**Crystals of four elements and their calculated Poisson's ratios**

Calculated values of the Poisson's ratios are reported for 9 crystals of four elements. MACE 0.3.16 was used throughout, with MACE-MPA-0 as the method. Unlike the other columns, the mean atomic mass is determined by the composition alone and was not calculated.

```
crystal,structure,Poisson's ratio,mean atomic mass (u)
PdPt3SiGe,Pmma,0.45,132
Ca2CrMoO8,I-4m2,0.34,30
CsPbBrCl2,P4/mmm,0.31,98
SrHgPI,Pmm2,0.26,112
Y3Sc2In3O12,R3,0.32,45
Co2W2BAs,Pmn2_1,0.34,95
Zn2CdHgS4,P3m1,0.34,72
Al2CuAgO4,P-6m2,0.31,36
Cs4VInP4,I222,0.36,82
```

Among the crystals considered, PdPt3SiGe has the highest Poisson's ratio, at 0.45, while the lowest Poisson's ratio, 0.26, is obtained for SrHgPI. When the mean atomic mass is compared with the Poisson's ratio, no clear pattern emerges.